For 7 crystals that contain germanium, the table shows the band gaps. These were obtained from SCAN calculations in GPAW. Before these calculations, the structures were relaxed with r2SCAN. The mean atomic mass in the table was not calculated. It is taken from the formula.

| crystal | structure | band gap (eV) | mean atomic mass (u) |
|---|---|---|---|
| Ge4SnPb | P3m1 | 0.000 | 102.74 |
| SiGe3 | P3m1 | 0.239 | 61.49 |
| SiGe3 | P-4m2 | 0.462 | 61.49 |
| ZrTi2TaSi6Ge2 | C2 | 0.000 | 56.81 |
| HfSiGeSnO8 | Cmm2 | 2.784 | 43.83 |
| Ge3SnO8 | C2/m | 1.884 | 38.72 |
| GeN2 | Pa-3 | 2.884 | 33.55 |

The mean atomic mass and the band gap tend to move in opposite directions. Where the mean atomic mass is higher, the band gap is mostly smaller. Compare SiGe3 (P3m1) with ZrTi2TaSi6Ge2. The mean atomic mass is higher for SiGe3 (P3m1) (61.49 u) than for ZrTi2TaSi6Ge2 (56.81 u). Still, the band gap of SiGe3 (P3m1) is larger, at 0.239 eV against 0.000 eV.